Computed degree of spin polarisation near the Fermi level and density of states near the Fermi level for a set of crystals of space group I4/mmm

The following table gathers calculated values of the degree of spin polarisation near the Fermi level and density of states near the Fermi level for 6 crystals of space group I4/mmm. All of them come from LDA calculations carried out in Quantum ESPRESSO. All structures were first relaxed with PBEsol and then used as they were.

```
crystal,degree of spin polarisation (%),DOS within 0.2 eV of the Fermi level (states/eV per atom)
InCo2Ni,73.2,1.3
Co2NiCu,72.7,1.2
Fe4Ni,44.2,1.3
Ni3Ag4,40.2,0.9
Ni3Cu4,39.7,0.9
Fe2NiPt,32.7,0.6
```

The degree of spin polarisation near the Fermi level is highest for InCo2Ni (73.2 %) and lowest for Fe2NiPt (32.7 %). Crystals with a higher degree of spin polarisation near the Fermi level mostly show a higher density of states near the Fermi level too, even if a few do not follow this pattern. The tendency breaks down for Co2NiCu and Fe4Ni: Co2NiCu has the higher degree of spin polarisation near the Fermi level of the two (72.7 % against 44.2 %), yet its density of states near the Fermi level (1.2 states/eV per atom) is lower than that of Fe4Ni (1.3 states/eV per atom).